Sheets that contain silver: energy above the bulk, ionisation energy and minimum direct gap

For 8 sheets that contain silver I computed the energy above the bulk, ionisation energy and minimum direct gap with PBE+D3(BJ) in VASP 6.6.1, and the results are collected in the table below.

| crystal | form | energy above the bulk (J/m²) | ionisation energy (eV) | minimum direct gap (eV) |
|---|---|---|---|---|
| AgBiP2Se6 | 2 layers | 0.4 | 5.43 | 1.4 |
| AgNO2 | 5 layers | 0.4 | 6.49 | 1.5 |
| InAgI4 | 2 layers | 0.3 | 5.54 | 0.7 |
| ScAgBr4 | 2 layers | 0.2 | 5.98 | 1.3 |
| GaAgBr4 | single layer | 0.2 | 6.04 | 1.4 |
| AgSbBr4 | 3 layers | 0.2 | 6.03 | 1.4 |
| AlAgCl4 | 2 layers | 0.2 | 6.45 | 3.2 |
| InAgCl4 | 2 layers | 0.2 | 6.58 | 1.9 |

Looking at the minimum direct gap, the extremes are AlAgCl4 at 3.2 eV and InAgI4 at 0.7 eV. There is a general tendency for the minimum direct gap to be larger where the ionisation energy is higher, with some exceptions. This does not hold for ScAgBr4 and AgBiP2Se6: the ionisation energy of ScAgBr4 is higher (5.98 eV compared with 5.43 eV), but its minimum direct gap is smaller, 1.3 eV against 1.4 eV.